We report the minimum direct gap, effective hole mass and volume per atom of 6 crystals of three elements, calculated at the r2SCAN+rVV10+SOC level with the unnamed code.

| crystal | structure | minimum direct gap (eV) | hole mass (mₑ) | volume per atom (Å³) |
|---|---|---|---|---|
| AlGa2N3 | Imm2 | 2.96 | 0.495 | 11.0 |
| TlAsF6 | R-3 | 5.23 | 3.784 | 14.4 |
| PbSb2O6 | P-31m | 2.82 | 0.669 | 14.5 |
| ScInS2 | P6_3/mmc | 1.56 | 0.286 | 22.1 |
| ZnSnSe2 | P-6m2 | 0.66 | 0.393 | 30.4 |
| ZnSnTe2 | P-6m2 | 1.04 | 0.627 | 37.3 |

As a general tendency, the minimum direct gap is smaller in crystals whose volume per atom is larger. Compare TlAsF6 and AlGa2N3: the volume per atom is larger for TlAsF6 (14.4 Å³ against 11.0 Å³), while the minimum direct gap of TlAsF6 is larger (5.23 eV against 2.96 eV). For TlAsF6 and PbSb2O6, the volume per atom is almost the same (14.4 Å³ and 14.5 Å³), while the minimum direct gap differs markedly (5.23 eV and 2.82 eV).